For 7 crystals that contain tin, the estimated Vickers hardness and formation energy were calculated with PET-MAD-S 1.6, using UPET, and are collected in the table that follows.

| crystal | structure | estimated Vickers hardness (GPa) | formation energy (eV/atom) |
|---|---|---|---|
| Ge3Sn2 | Cm | 4.2 | 0.04 |
| SiGe3Sn2 | Cm | 4.6 | 0.06 |
| Si3Ge4Sn3 | R3m | 4.9 | 0.10 |
| Si21Ge2Sn | Cmm2 | 6.3 | 0.14 |
| Si5GeSn2 | P3m1 | 5.3 | 0.16 |
| Si2Ge2SnC | Cm | 7.9 | 0.29 |
| GeSn4C3 | P-43m | 7.8 | 0.77 |

On the whole, crystals with a higher formation energy also have a higher estimated Vickers hardness. Consider, as a counterexample, Si5GeSn2 and Si21Ge2Sn. The formation energy is 0.16 eV/atom for Si5GeSn2 and 0.14 eV/atom for Si21Ge2Sn, whereas the estimated Vickers hardness is 5.3 GPa and 6.3 GPa, so the estimated Vickers hardness of Si5GeSn2 is lower despite its higher formation energy.